### Change in volume per atom, distance to the site's neighbours and substitution energy for a set of point defects in crystals that contain phosphorus

Calculated values of change in volume per atom, distance to the site's neighbours and substitution energy are reported here for 17 point defects in crystals that contain phosphorus. All calculations used PBEsol as implemented in the unnamed code.

```
crystal     crystal structure                      defect  change in volume (%)  mean distance to neighbours (Å)  substitution energy (eV)
NbAsP                    C2/m   O-doped, cell of 36 atoms                -1.359                           1.7502                      -0.4
Ti2AlPt2P                 R3m  Ir-doped, cell of 24 atoms                -0.296                           2.5156                       0.4
CdGeP2                  I-42d   V-doped, cell of 32 atoms                -0.309                           2.2819                       0.4
Nb4As3P                    Cm  Se-doped, cell of 48 atoms                 0.426                           2.5901                       0.6
AlGaInP3                 P3m1  Mg-doped, cell of 24 atoms                 1.043                           2.4878                       0.9
AlGa2In3P6                 C2  Cd-doped, cell of 36 atoms                -0.241                           2.5111                       1.0
Al5GaAs3P3               P3m1  Zn-doped, cell of 48 atoms                -0.194                           2.4038                       1.2
In3AgP2Te2              P-4m2  Sb-doped, cell of 32 atoms                 1.193                           2.8253                       1.7
NbPS4                     I-4   W-doped, cell of 48 atoms                 0.308                           2.2352                       1.7
Al2GaInP4                 R3m  Cd-doped, cell of 32 atoms                 1.019                           2.4897                       1.8
Zn2PHO5                   P-1  Cu-doped, cell of 36 atoms                -0.234                           2.0270                       2.3
CaFeP2O7                  P-1  Ge-doped, cell of 44 atoms                 1.468                           1.7546                       2.3
Cu2PS4                  I-42m  Se-doped, cell of 56 atoms                 0.659                           2.2578                       2.3
GaAlP2                 Pmc2_1   C-doped, cell of 32 atoms                -3.260                           1.9974                       2.5
Ga3In4AsP6                 Cm   C-doped, cell of 28 atoms                -3.504                           2.1234                       3.1
In6SbAs2P3               P31m   C-doped, cell of 36 atoms                -2.947                           2.2229                       3.1
Ta2WMoP4                 Amm2  Te-doped, cell of 24 atoms                 2.977                           2.6380                       3.1
```

Distance to the site's neighbours and substitution energy show no consistent connection in these data. All defects considered are neutral. Their energies are given for atoms exchanged with the pure elements.